Below are the density of states near the Fermi level and work function of 11 films with (110) faces, all calculated with PBE using GPAW 26.7.0.

```json
[
  {"crystal": "Li3Mg2(110)", "crystal structure": "–", "film": "9 Å, Li at the surface", "DOS within 0.2 eV of the Fermi level (states/eV per atom)": 0.552, "work function (eV)": 3.239},
  {"crystal": "LuSe(110)", "crystal structure": "rock salt", "film": "8.0 Å", "DOS within 0.2 eV of the Fermi level (states/eV per atom)": 0.567, "work function (eV)": 3.363},
  {"crystal": "HfRu(110)", "crystal structure": "CsCl type", "film": "13.8 Å", "DOS within 0.2 eV of the Fermi level (states/eV per atom)": 0.547, "work function (eV)": 4.278},
  {"crystal": "Cu(110)", "crystal structure": "fcc", "film": "9.0 Å", "DOS within 0.2 eV of the Fermi level (states/eV per atom)": 0.351, "work function (eV)": 4.351},
  {"crystal": "ScVGe4(110)", "crystal structure": "F222", "film": "6.6 Å", "DOS within 0.2 eV of the Fermi level (states/eV per atom)": 0.602, "work function (eV)": 4.429},
  {"crystal": "CdCu2(110)", "crystal structure": "I4/mmm", "film": "6.5 Å", "DOS within 0.2 eV of the Fermi level (states/eV per atom)": 0.419, "work function (eV)": 4.432},
  {"crystal": "Ir(110)", "crystal structure": "fcc", "film": "6.8 Å", "DOS within 0.2 eV of the Fermi level (states/eV per atom)": 1.569, "work function (eV)": 4.734},
  {"crystal": "AlRu2Si(110)", "crystal structure": "–", "film": "8 Å, Si at the surface", "DOS within 0.2 eV of the Fermi level (states/eV per atom)": 0.665, "work function (eV)": 4.736},
  {"crystal": "FeRh(110)", "crystal structure": "CsCl type", "film": "10.6 Å", "DOS within 0.2 eV of the Fermi level (states/eV per atom)": 0.860, "work function (eV)": 4.761},
  {"crystal": "Ta2W3(110)", "crystal structure": "–", "film": "11 Å, Ta at the surface", "DOS within 0.2 eV of the Fermi level (states/eV per atom)": 0.589, "work function (eV)": 4.842},
  {"crystal": "CoRh(110)", "crystal structure": "P4/mmm", "film": "7.5 Å", "DOS within 0.2 eV of the Fermi level (states/eV per atom)": 1.640, "work function (eV)": 4.879}
]
```

The density of states near the Fermi level is highest for CoRh(110) (1.640 states/eV per atom) and lowest for Cu(110) (0.351 states/eV per atom). Where the density of states near the Fermi level is higher, the work function is mostly larger too.

Li3Mg2(110) does not follow this: its density of states near the Fermi level is higher than that of Cu(110) (0.552 states/eV per atom against 0.351 states/eV per atom), yet its work function is smaller (3.239 eV against 4.351 eV). For Li3Mg2(110) the work function is 3.239 eV and for HfRu(110) it is 4.278 eV, a clear difference, even though their density of states near the Fermi level values, 0.552 states/eV per atom and 0.547 states/eV per atom, are nearly the same.